Calculated band gap and volume per atom for crystals that contain sodium

The table gives band gap and volume per atom for 12 crystals that contain sodium, calculated with LDA in GPAW. Mean atomic mass needs no calculation and is derived from the formula. Band gaps calculated with LDA are usually smaller than measured ones. Volumes from LDA are usually slightly smaller than measured ones, which makes the densities slightly too high.

```
crystal          structure  mean atomic mass (u)  band gap (eV)  volume per atom (Å³)
NaPN2                I-42d                  20.5          4.623                 10.56
NaMoO3    cubic perovskite                  33.4          0.000                 11.10
NaInO2                R-3m                  42.5          2.171                 11.90
NaLiS               P4/nmm                  20.7          3.192                 16.50
NaS               P6_3/mmc                  27.5          1.113                 20.36
NaMgAs              P4/nmm                  40.7          1.075                 21.79
NaGaS2               I-42d                  39.2          2.543                 21.85
NaBiS2            I4_1/amd                  74.0          0.649                 22.14
NaTiSeS               Pmm2                  45.5          0.000                 24.64
NaSbTeSe              P2/m                  87.8          0.427                 27.23
Na3Pb2                C2/m                  96.7          0.000                 28.47
NaPbI3    cubic perovskite                 122.2          0.904                 45.69
```

NaPbI3 has the largest volume per atom in the table, 45.69 Å³. The smallest belongs to NaPN2, with 10.56 Å³. A higher mean atomic mass tends to go with a larger volume per atom, though not without exceptions. The tendency fails for NaMoO3 and NaLiS: mean atomic mass 33.4 u against 20.7 u, volume per atom 11.10 Å³ against 16.50 Å³. The crystal with the higher mean atomic mass, NaMoO3, has the smaller volume per atom.